# A comparison of maximum atomic spin moments across crystals that contain oxygen

Calculations with PW91 in GPAW provide the maximum atomic spin moments of the 9 crystals that contain oxygen shown in the table below. The crystal structures had been relaxed beforehand with PBEsol. Unlike the other quantities, the mean atomic mass is not calculated but derived from the chemical formula.

| crystal | structure | max. spin moment of an atom (μB) | mean atomic mass (u) |
|---|---|---|---|
| MnWO4 | P2/c | 4.223 | 50.46 |
| V2MnCrO7 | C2 | 4.063 | 29.16 |
| NbFeO4 | Cmmm | 3.859 | 35.46 |
| MnO2 | rutile | 2.643 | 28.98 |
| VO2 | Pnma | 1.007 | 27.65 |
| HfVO4 | Cm | 0.975 | 48.90 |
| TiVO4 | Pmc2_1 | 0.951 | 27.13 |
| TiAl2BiO6 | R3 | 0.745 | 40.68 |
| HfTiTa2O8 | Cmm2 | 0.711 | 59.69 |

The table offers no clear connection between the mean atomic mass of a crystal and its maximum atomic spin moment. A similar mean atomic mass does not guarantee a similar maximum atomic spin moment: V2MnCrO7 and MnO2, at 29.16 u and 28.98 u, have a maximum atomic spin moment of 4.063 μB and 2.643 μB respectively.